### Results for crystals of three elements: net spin moments per atom

Using the unnamed code with r2SCAN, we computed the net spin moments per atom of 10 crystals of three elements. The table gives the values. All calculations started from structures that had been relaxed with PBE. The mean atomic mass in the table was taken from the formula, not calculated.

| crystal | net moment per atom (μB) | mean atomic mass (u) |
|---|---|---|
| MnFe2Ge (R-3m) | 0.824 | 59.8 |
| Fe2Pd3Pt3 (Fmm2) | 1.055 | 127.0 |
| Fe2NiB3 (Cmcm) | 0.426 | 33.8 |
| FeCoNi (I4mm) | 1.850 | 57.8 |
| Mn3NiTe4 (C2/m) | 0.385 | 91.7 |
| Mn2P2O7 (C2/m) | 0.909 | 25.8 |
| CaNi2Se4 (spinel) | 0.286 | 67.6 |
| Co6Ni5Rh (P3m1) | 1.290 | 62.5 |
| GdYSb2 (R-3m) | 1.751 | 122.4 |
| MgCoO2 (Pmn2_1) | 0.750 | 28.8 |

The net spin moment per atom was largest for FeCoNi (1.850 μB) and smallest for CaNi2Se4 (0.286 μB). No clear trend linked the net spin moment per atom to the mean atomic mass in this set of crystals. Averaged over the 3 crystals that contain cobalt, the net spin moment per atom was 1.297 μB. For the remaining crystals the mean was 0.805 μB.